## Table of maximum gap near the Fermi level and change in volume per atom for selenium-doped crystals

Calculations with r2SCAN, performed in VASP, provide the maximum gap near the Fermi level and change in volume per atom of the 16 selenium-doped crystals tabulated below.

```
crystal    crystal structure                      defect  max. gap near the Fermi level (eV)  change in volume (%)
GaInN2                   R3m  Se-doped, cell of 28 atoms                               0.309                   5.7
Sc5AlN6                 C2/m  Se-doped, cell of 24 atoms                               0.573                   6.0
AlInAs2                  R3m  Se-doped, cell of 32 atoms                               0.749                   1.0
RuS2                    Pa-3  Se-doped, cell of 24 atoms                               0.844                   1.2
Mg2C            antifluorite  Se-doped, cell of 48 atoms                               0.853                   2.5
Zn3CdTeS3               P3m1  Se-doped, cell of 32 atoms                               0.905                  -1.6
BeSiAs2                I-42d  Se-doped, cell of 32 atoms                               1.076                   0.0
SiC                 wurtzite  Se-doped, cell of 36 atoms                               1.084                   2.6
MgTe               NiAs type  Se-doped, cell of 48 atoms                               1.412                  -0.9
LiNbO2              P6_3/mmc  Se-doped, cell of 32 atoms                               1.667                   6.3
Si3N4                 P6_3/m  Se-doped, cell of 28 atoms                               1.728                   2.7
BaI2                   P-62m  Se-doped, cell of 27 atoms                               2.153                  -0.8
Na4AgCl5                Immm  Se-doped, cell of 30 atoms                               2.562                   0.4
CaWO4                 I4_1/a  Se-doped, cell of 24 atoms                               2.787                   8.0
LiNbO3                   R-3  Se-doped, cell of 40 atoms                               2.834                   6.8
SiO2                  P6_322  Se-doped, cell of 36 atoms                               3.741                   0.1
```

For the crystals considered here, the maximum gap near the Fermi level and the change in volume per atom vary largely independently of each other.